# Formation energy, density and mean nearest-neighbour distance in a set of crystals that contain indium

The table lists 10 crystals that contain indium with their formation energy, density and mean nearest-neighbour distance, calculated with PET-OMat-S in UPET 0.3.1. Only the mean atomic mass is taken from the formula. The other values are calculated.

\begin{tabular}{lrrrr}
\hline
crystal & formation energy (eV/atom) & mean atomic mass (u) & density (g/cm³) & mean nearest-neighbour distance (Å) \\
\hline
InAgAu2Sb (P3m1) & -0.068 & 148 & 10.6 & 2.8434 \\
AlIn4As3P2 (I-4m2) & -0.273 & 77 & 4.7 & 2.5718 \\
Al3In3Co2Au2 (Pm) & -0.195 & 94 & 8.6 & 2.5586 \\
Al3GaIn2As6 (Cm) & -0.355 & 69 & 4.5 & 2.5087 \\
In2CuAgSe2S2 (C2) & -0.443 & 78 & 5.1 & 2.4394 \\
Al3InAs2P2 (Pm) & -0.461 & 51 & 3.6 & 2.4266 \\
In2AgS4 (I4/mmm) & 0.086 & 67 & 4.7 & 2.4123 \\
In2AsN (Pmc2\_1) & 0.019 & 80 & 6.0 & 2.3263 \\
YSc3AlInN6 (Cm) & -1.359 & 37 & 5.2 & 2.1759 \\
Al2GaInN4 (Ama2) & -0.811 & 37 & 5.0 & 1.9442 \\
\hline
\end{tabular}

The mean nearest-neighbour distance and the mean atomic mass tend to rise together: a larger mean nearest-neighbour distance usually means a higher mean atomic mass. For Al3GaIn2As6 and In2AsN, the mean nearest-neighbour distance is 2.5087 Å and 2.3263 Å, and the mean atomic mass is 69 u and 80 u. Here the crystal with the larger mean nearest-neighbour distance has the lower mean atomic mass, against the tendency. Of all entries, InAgAu2Sb has the largest mean nearest-neighbour distance (2.8434 Å) and Al2GaInN4 has the smallest (1.9442 Å).

Whether every crystal listed here can actually be made is not settled by these calculations, and some are purely hypothetical.